This table summarises the volume per atom, density and band gap of 12 crystals that contain lead. Each value comes from an LDA calculation run in ABINIT 10.8.3.

```json
[
  {"crystal": "HgPbO2 (R-3m)", "volume per atom (Å³)": 19.50, "density (g/cm³)": 9.364, "band gap (eV)": 0.95},
  {"crystal": "YCu2Pb (Heusler)", "volume per atom (Å³)": 17.78, "density (g/cm³)": 9.880, "band gap (eV)": 0.00},
  {"crystal": "PbO (rock salt)", "volume per atom (Å³)": 16.87, "density (g/cm³)": 10.985, "band gap (eV)": 0.00},
  {"crystal": "PbF2 (fluorite)", "volume per atom (Å³)": 16.36, "density (g/cm³)": 8.297, "band gap (eV)": 4.25},
  {"crystal": "Pd3Pb (Cu3Au type)", "volume per atom (Å³)": 16.01, "density (g/cm³)": 13.652, "band gap (eV)": 0.00},
  {"crystal": "Pd6SnPb (Fm-3m)", "volume per atom (Å³)": 15.65, "density (g/cm³)": 12.793, "band gap (eV)": 0.00},
  {"crystal": "SrW2PbO8 (I-4)", "volume per atom (Å³)": 13.94, "density (g/cm³)": 7.848, "band gap (eV)": 3.33},
  {"crystal": "SrHf2PbO6 (Fm-3m)", "volume per atom (Å³)": 13.34, "density (g/cm³)": 9.305, "band gap (eV)": 3.18},
  {"crystal": "ZrTiPb2O6 (I4mm)", "volume per atom (Å³)": 12.92, "density (g/cm³)": 8.349, "band gap (eV)": 2.17},
  {"crystal": "BaTi2PbO6 (P4mm)", "volume per atom (Å³)": 12.02, "density (g/cm³)": 7.408, "band gap (eV)": 1.88},
  {"crystal": "PbTiO3 (cubic perovskite)", "volume per atom (Å³)": 11.71, "density (g/cm³)": 8.593, "band gap (eV)": 1.54},
  {"crystal": "SrTi2PbO6 (Fm-3m)", "volume per atom (Å³)": 11.58, "density (g/cm³)": 6.978, "band gap (eV)": 1.94}
]
```

The band gap and the density broadly move in opposite directions: crystals with a larger band gap mostly show a lower density. The tendency does not hold for PbF2 and SrTi2PbO6. The band gap is 4.25 eV for PbF2 and 1.94 eV for SrTi2PbO6, while the density is 8.297 g/cm³ and 6.978 g/cm³ respectively, so the density of PbF2 is higher.